Computed maximum shift of a host atom, defect formation energy and outward shift of the neighbours for platinum vacancies

This memo reports the maximum shift of a host atom, defect formation energy and outward shift of the neighbours of 7 platinum vacancies. All values were calculated with MACE-MPA-0 using MACE.

```
crystal   crystal structure                                        defect  max. shift of a host atom (Å)  defect formation energy (eV)  mean outward shift of neighbours (Å)
In2Pt          antifluorite                  Pt vacancy, cell of 23 atoms                          0.050                           0.5                                 -0.05
Pt4Os                  R-3m  Pt vacancy (next to 12 Pt), cell of 34 atoms                          0.062                           1.0                                 -0.05
GaCu6Pt              P4/mmm                  Pt vacancy, cell of 31 atoms                          0.067                           1.7                                 -0.05
Pt4Si3Ge                 Pm    Pt vacancy (site 1 of 4), cell of 31 atoms                          0.243                           1.8                                 -0.12
CoNiPt2                Cmmm    Pt vacancy (site 1 of 2), cell of 31 atoms                          0.079                           1.8                                 -0.06
FePt                 P4/mmm                  Pt vacancy, cell of 31 atoms                          0.048                           2.2                                 -0.04
PtSe2                     –           Pt vacancy, sheet, cell of 35 atoms                          0.608                           3.3                                 -0.08
```

- A tendency is apparent: where the outward shift of the neighbours is larger, the maximum shift of a host atom is usually smaller.
- The tendency is not followed by the Pt vacancy in PtSe2 and the Pt vacancy in Pt4Si3Ge. Here the Pt vacancy in PtSe2 has the larger outward shift of the neighbours, -0.08 Å compared with -0.12 Å, while its maximum shift of a host atom of 0.608 Å is larger than the value of 0.243 Å for the Pt vacancy in Pt4Si3Ge.
- At 0.608 Å, the maximum shift of a host atom of the Pt vacancy in PtSe2 is the largest in this set. That of the Pt vacancy in FePt, at 0.048 Å, is the smallest.

All defects considered are neutral. Their energies are given for atoms exchanged with the pure elements.